# Calculated minimum direct gaps of crystals of four elements

The table below lists the minimum direct gaps of 16 crystals of four elements, as calculated with HSE06 in VASP. Structural relaxation had been carried out in advance with PBEsol, and the resulting geometries were used as given. The mean atomic mass listed in the table is not a result of the calculations but follows directly from the chemical formula.

| crystal | minimum direct gap (eV) | mean atomic mass (u) |
|---|---|---|
| Sr2HfTiO6 (P4mm) | 4.264 | 50 |
| Ba2CuIO2 (R-3m) | 3.759 | 83 |
| MgZn2Se2S (Cmc2_1) | 3.211 | 58 |
| K2TaVO6 (Fm-3m) | 1.799 | 41 |
| Ti2CdSnO6 (R3) | 2.854 | 42 |
| LiAl2AgTe4 (I-4) | 2.736 | 85 |
| Ca2GaAgTe4 (I-42m) | 2.183 | 96 |
| ScAlIn2N4 (R3m) | 2.810 | 45 |
| ZrHfTi2O8 (Amm2) | 4.011 | 41 |
| Ba2HfTiO6 (P4mm) | 4.040 | 60 |
| NaAgI2O6 (Pc) | 3.532 | 48 |
| ZrHfGe2O8 (Amm2) | 2.631 | 45 |
| LaSc2BiO6 (R3) | 4.206 | 53 |
| Ba2SnPbO6 (Fm-3m) | 0.854 | 70 |
| YSc3Al2N6 (C2/m) | 1.514 | 30 |
| Ca2TiSnO6 (P4mm) | 4.170 | 34 |

- At the upper end of the range, Sr2HfTiO6 reaches a minimum direct gap of 4.264 eV. At the lower end stands Ba2SnPbO6, with 0.854 eV.
- The values of mean atomic mass and minimum direct gap do not appear to be related in any systematic way here.
- For the 5 entries that contain titanium, the mean minimum direct gap amounts to 3.868 eV, as against 2.658 eV for the remainder.